The following table holds results for 17 films with (11-20) faces, namely their work function and density of states near the Fermi level. These were computed with PBEsol in SIESTA. Before these calculations, the structures had been relaxed with a different method, PBE.

| crystal | crystal structure | film | work function (eV) | DOS within 0.2 eV of the Fermi level (states/eV per atom) |
|---|---|---|---|---|
| PdPtF6(11-20) | R-3 | 5.3 Å | 7.786 | 1.447 |
| MoB2(11-20) | R-3m | 4.5 Å | 4.869 | 0.348 |
| Ru(11-20) | hcp | 5.4 Å | 4.339 | 1.629 |
| Ni3N(11-20) | P6_322 | 11.5 Å | 4.309 | 0.767 |
| Re(11-20) | hcp | 5.5 Å | 4.217 | 0.977 |
| Al2CuAg(11-20) | R3m | 4.3 Å | 4.047 | 0.391 |
| RuMo(11-20) | R-3m | 8.3 Å | 4.013 | 1.059 |
| MoN(11-20) | WC type | 4.3 Å | 4.012 | 0.733 |
| NbP(11-20) | WC type | 6.7 Å | 3.965 | 0.649 |
| Zn2Cu5(11-20) | R-3m | 3.9 Å | 3.791 | 0.328 |
| Nb2CN(11-20) | R-3m | 7.9 Å | 3.596 | 0.396 |
| TaNbC2(11-20) | P-6m2 | 7.6 Å | 3.545 | 0.371 |
| TiNb2MoN4(11-20) | P-6m2 | 5.8 Å | 3.439 | 0.678 |
| HfTiN2(11-20) | P-6m2 | 9.2 Å | 3.312 | 0.584 |
| LiHfGa(11-20) | P-6m2 | 4.4 Å | 3.288 | 1.155 |
| Ti2C(11-20) | R-3m | 4.6 Å | 2.737 | 1.190 |
| Zr(11-20) | hcp | 8.1 Å | 2.508 | 1.109 |

The two ends of the work function column are PdPtF6(11-20), whose value of 7.786 eV is the largest, and Zr(11-20), whose value of 2.508 eV is the smallest. For these crystals, the work function does not follow the density of states near the Fermi level in any clear way. The 3 crystals that contain titanium have a mean work function of 3.163 eV, against 4.163 eV for the rest.